## Results for point defects in crystals that contain niobium: distance to the site's neighbours, change in volume per atom and density of states near the Fermi level

The table lists the calculated distance to the site's neighbours, change in volume per atom and density of states near the Fermi level of 8 point defects in crystals that contain niobium. All values were obtained with PBE+D3(BJ) in VASP.

```
crystal     crystal structure                      defect  mean distance to neighbours (Å)  change in volume (%)  DOS within 0.4 eV of the Fermi level (states/eV per atom)
ZrNbMo2S8                P3m1  Fe-doped, cell of 36 atoms                             2.33                −0.614                                                        0.4
NbW2MoS8                   Cm                     12.5% P                             2.42                −1.302                                                        0.4
NbSbS4                   P3m1  Mo-doped, cell of 24 atoms                             2.49                 0.003                                                        0.5
NbWTeSe3                   Pm  As-doped, cell of 24 atoms                             2.57                −1.920                                                        0.5
NbMoSe4                 P-6m2                    2.78% As                             2.58                −0.420                                                        0.4
NbWTeS3                  P3m1  In-doped, cell of 24 atoms                             2.60                 6.189                                                        0.6
TaNbTe2Se2              P-6m2                      25% In                             2.77                 2.678                                                        0.7
NbMoS4                  P-6m2                    6.25% Bi                             2.94                 2.114                                                        0.5
```

The changes in volume per atom and distances to the site's neighbours in the table are broadly correlated: crystals with a larger change in volume per atom mostly show a larger distance to the site's neighbours. One deviation from the trend is found when Fe-doped ZrNbMo2S8 is compared with As-doped NbWTeSe3: with a larger change in volume per atom (−0.614 % against −1.920 %), Fe-doped ZrNbMo2S8 nevertheless has a distance to the site's neighbours that is smaller (2.33 Å against 2.57 Å). The largest distance to the site's neighbours in the table is found for NbMoS4 with 6.25% Bi, at 2.94 Å, and the smallest for Fe-doped ZrNbMo2S8, at 2.33 Å.